For each of 11 tin vacancies, the table gives the maximum shift of a host atom and outward shift of the neighbours as calculated with PBEsol in GPAW 26.7.0.

```
crystal   crystal structure                                                                   defect  max. shift of a host atom (Å)  mean outward shift of neighbours (Å)
ZnSnAsP                P3m1                                             Sn vacancy, cell of 35 atoms                           0.40                                 −0.29
Al3Sn                I4/mmm                                             Sn vacancy, cell of 31 atoms                           0.91                                 −0.19
SiGe3Sn2               P3m1                               Sn vacancy (site 2 of 4), cell of 35 atoms                           2.75                                 −0.81
SnTe                   R-3m  Sn vacancy, +0.75% biaxial strain in the (0001) plane, cell of 31 atoms                           0.05                                  0.02
Ge3Sn3N8               R-3m                                             Sn vacancy, cell of 27 atoms                           0.15                                  0.10
Si2Ge3Sn              I-4m2                                             Sn vacancy, cell of 29 atoms                           0.59                                 −0.49
GeSnSeS                 R3m                                             Sn vacancy, cell of 27 atoms                           0.16                                  0.07
SnSiO4                 Cmmm      Sn vacancy, +1% biaxial strain in the (001) plane, cell of 23 atoms                           0.36                                  0.12
Ge5Sn3                 P3m1                               Sn vacancy (site 3 of 3), cell of 31 atoms                           0.56                                 −0.54
Si5Sn3                 Cmm2                     Sn vacancy (next to 3 Si and 1 Sn), cell of 31 atoms                           0.75                                 −0.43
Si5Sn                P2_1/m                                             Sn vacancy, cell of 23 atoms                           0.69                                 −0.57
```

The maximum shift of a host atom ranges from 0.05 Å for the Sn vacancy in SnTe to 2.75 Å for the Sn vacancy in SiGe3Sn2. The maximum shifts of a host atom and outward shifts of the neighbours broadly run in opposite directions: crystals with a larger maximum shift of a host atom mostly show a smaller outward shift of the neighbours. Compare the Sn vacancy in Al3Sn with the Sn vacancy in Ge5Sn3: the maximum shift of a host atom is 0.91 Å for the Sn vacancy in Al3Sn and 0.56 Å for the Sn vacancy in Ge5Sn3, so larger for the Sn vacancy in Al3Sn, whereas the outward shift of the neighbours of the Sn vacancy in Al3Sn, −0.19 Å, is larger than that of the Sn vacancy in Ge5Sn3, −0.54 Å. The comparison of the Sn vacancy in SnSiO4 with the Sn vacancy in SnTe gives a further exception. The maximum shift of a host atom is 0.36 Å for the Sn vacancy in SnSiO4 and 0.05 Å for the Sn vacancy in SnTe, so the Sn vacancy in SnSiO4 has the larger maximum shift of a host atom, yet its outward shift of the neighbours of 0.12 Å is larger than the value of 0.02 Å for the Sn vacancy in SnTe. Averaged over the 5 crystals that contain silicon, the maximum shift of a host atom is 1.03 Å. For the others the mean is 0.37 Å.